Results for crystals that contain selenium: band gap and bulk modulus

The following values of band gap and bulk modulus were obtained from PBEsol calculations in Quantum ESPRESSO 7.5 for 9 crystals that contain selenium.

```
crystal             band gap (eV)  bulk modulus (GPa)
K4TeSe (P4/mmm)             2.050                16.2
Mg2Cd2Te3Se (Fmm2)          1.327                41.1
Cd4Te3Se (P-43m)            0.476                44.0
Sr3PbSe4 (Pm-3m)            1.272                46.9
SnPbSe2 (P4/mmm)            0.000                56.0
Hg3SeS2 (Imm2)              0.000                57.1
Zn2CdSe3 (P3m1)             0.710                59.8
Zn3HgSe4 (P-4m2)            0.423                60.7
La2SeS (P4/mmm)             0.000                83.5
```

- For the 3 crystals that contain tellurium, the band gap averages 1.284 eV. The other crystals average 0.401 eV.
- On the whole, a higher bulk modulus goes together with a smaller band gap in this table.
- An exception is found in Zn2CdSe3 and SnPbSe2: although the bulk modulus of Zn2CdSe3 is higher (59.8 GPa against 56.0 GPa), its band gap is larger than that of SnPbSe2 (0.710 eV against 0.000 eV).
- Similarly, Zn3HgSe4 and Hg3SeS2 do not conform. The bulk modulus of Zn3HgSe4, 60.7 GPa, is higher than the 57.1 GPa of Hg3SeS2. Even so, the band gap of Zn3HgSe4 (0.423 eV) is larger than that of Hg3SeS2 (0.000 eV).